This page gathers maximum zone-centre phonon frequency without LO shift, minimum optical phonon frequency and mean nearest-neighbour distance for 9 crystals that contain selenium. None of these numbers are measured. They come from PBE+D3 calculations run in SIESTA. The mean atomic mass in the table is not a calculated result. It follows directly from the formula.

\begin{tabular}{lrrrrr}
\hline
crystal & structure & max. phonon at Γ, no LO shift (cm⁻¹) & min. optical phonon at Γ (cm⁻¹) & mean atomic mass (u) & mean nearest-neighbour distance (Å) \\
\hline
Zn5CdSeS5 & P3m1 & 367.21 & 31.3 & 57 & 2.350 \\
MgZnSe2 & R3m & 312.75 & 56.4 & 62 & 2.502 \\
ZnSe & P6\_222 & 247.82 & 57.9 & 72 & 2.515 \\
In4Se3S & P3m1 & 261.17 & 20.8 & 91 & 2.656 \\
InSe & R3m & 225.52 & 40.7 & 97 & 2.693 \\
LiSbSe2 & P4/nmm & 251.29 & 20.3 & 72 & 2.721 \\
Bi2Se3 & R-3m & 178.86 & 42.8 & 131 & 2.940 \\
K2Ag2TeSe & P4mm & 136.34 & 20.9 & 83 & 3.052 \\
Ba3Se2S & P-6m2 & 246.42 & 32.1 & 100 & 3.248 \\
\hline
\end{tabular}

The largest mean nearest-neighbour distance in the table belongs to Ba3Se2S (3.248 Å). The smallest mean nearest-neighbour distance belongs to Zn5CdSeS5 (2.350 Å). On the whole, a larger mean nearest-neighbour distance goes with a lower maximum zone-centre phonon frequency without LO shift in this table. Expect some exceptions. An example that breaks the pattern: Ba3Se2S (mean nearest-neighbour distance 3.248 Å, maximum zone-centre phonon frequency without LO shift 246.42 cm⁻¹) and Bi2Se3 (mean nearest-neighbour distance 2.940 Å, maximum zone-centre phonon frequency without LO shift 178.86 cm⁻¹). Although the mean nearest-neighbour distance of Ba3Se2S is larger, its maximum zone-centre phonon frequency without LO shift is higher.